Volume per atom and density of crystals that contain silicon

Calculated volume per atom and density for 17 crystals that contain silicon follow. Method: LDA, program: SIESTA. The mass column is derived from the formula alone.

\begin{tabular}{lrrr}
\hline
crystal & volume per atom (Å³) & mean atomic mass (u) & density (g/cm³) \\
\hline
OsSi (P6\_3/mmc) & 16.908 & 109.16 & 10.72 \\
HfNbSi (P3m1) & 18.055 & 99.83 & 9.18 \\
CdCu2SiTe4 (I-42m) & 27.078 & 97.25 & 5.96 \\
Pd3PtSiGe3 (Pm) & 15.396 & 95.04 & 10.25 \\
Ca4SiI4 (P-43m) & 39.744 & 77.33 & 3.23 \\
Hf2WMoSi8 (Cmm2) & 14.275 & 71.79 & 8.35 \\
SiGe7 (R3) & 20.438 & 67.06 & 5.45 \\
MgSiSbAs (I2\_12\_12\_1) & 26.164 & 62.27 & 3.95 \\
NiRuSi4 (P4/mmm) & 13.712 & 45.35 & 5.49 \\
FeSi (CsCl type) & 9.999 & 41.97 & 6.97 \\
Si4Ge2SnC3 (Imm2) & 15.712 & 41.23 & 4.36 \\
ZnSiP2 (I-42d) & 18.540 & 38.85 & 3.48 \\
MgCu2SiS4 (I-42m) & 18.048 & 38.47 & 3.54 \\
Co3NiSi8 (Pmmm) & 12.377 & 38.35 & 5.14 \\
SnSiO4 (P321) & 19.192 & 35.13 & 3.04 \\
SiGeN2 (R3m) & 12.899 & 32.18 & 4.14 \\
Si3C2 (R3m) & 11.688 & 21.66 & 3.08 \\
\hline
\end{tabular}

Of all entries, OsSi shows the highest density (10.72 g/cm³) and SnSiO4 the lowest (3.04 g/cm³). In most pairs of crystals, the one with the higher density also has the higher mean atomic mass. An exception: Co3NiSi8 has a higher density than Ca4SiI4 (5.14 g/cm³, 3.23 g/cm³), while its mean atomic mass of 38.35 u is lower than the 77.33 u of Ca4SiI4. Why Ca4SiI4 is less dense than Co3NiSi8 even with heavier atoms: each atom of Ca4SiI4 has 39.744 Å³, each atom of Co3NiSi8 only 12.377 Å³. As density is mean atomic mass over volume per atom, that accounts for it.